# Results for films with (110) faces that contain tin: density of states near the Fermi level and surface energy

For 13 films with (110) faces that contain tin, the table lists density of states near the Fermi level and surface energy. These are calculated values, obtained with PBE in VASP.

```
crystal         crystal structure    film  DOS within 0.2 eV of the Fermi level (states/eV per atom)  surface energy (J/m²)
Ni2AuSn(110)              Heusler   6.6 Å                                                        0.8                  1.032
LiNi2Sn(110)              Heusler  10.6 Å                                                        0.7                  1.015
MgNi2Sn(110)              Heusler   8.7 Å                                                        0.6                  0.989
Cd2Ni3Sn2(110)               C2/m   3.9 Å                                                        0.7                  0.965
Ni3Sn2Sb2(110)               C2/m   7.7 Å                                                        0.6                  0.831
GaCo2Sn(110)               P4/mmm   8.6 Å                                                        0.8                  0.825
IrSn4(110)                   Ccce  11.3 Å                                                        0.4                  0.721
LaAu2Sn(110)              Heusler   7.7 Å                                                        0.5                  0.714
CuSnAs2(110)                I-42d   8.2 Å                                                        0.5                  0.555
Li2AgSn(110)              Heusler   4.6 Å                                                        0.4                  0.500
Sn(110)                  I4_1/amd  10.5 Å                                                        0.6                  0.469
InSn(110)                  P4/mmm  11.7 Å                                                        0.5                  0.399
In3Sn2(110)                  C2/m  13.8 Å                                                        0.5                  0.314
```

On the whole, crystals with a higher surface energy also have a higher density of states near the Fermi level, though not without exceptions. The trend breaks down for IrSn4(110) and Sn(110). Although IrSn4(110) has the higher surface energy of the two (0.721 J/m² and 0.469 J/m²), its density of states near the Fermi level is lower than that of Sn(110) (0.4 states/eV per atom and 0.6 states/eV per atom). Of all the crystals here, Ni2AuSn(110) has the highest surface energy (1.032 J/m²) and In3Sn2(110) the lowest (0.314 J/m²). Split the table into the 5 crystals that contain nickel and the rest, and the mean surface energy is 0.966 J/m² in the first group and 0.562 J/m² in the second. Ni3Sn2Sb2(110) and GaCo2Sn(110) have almost the same surface energy (0.831 J/m² and 0.825 J/m²), but their density of states near the Fermi level differs clearly (0.6 states/eV per atom against 0.8 states/eV per atom).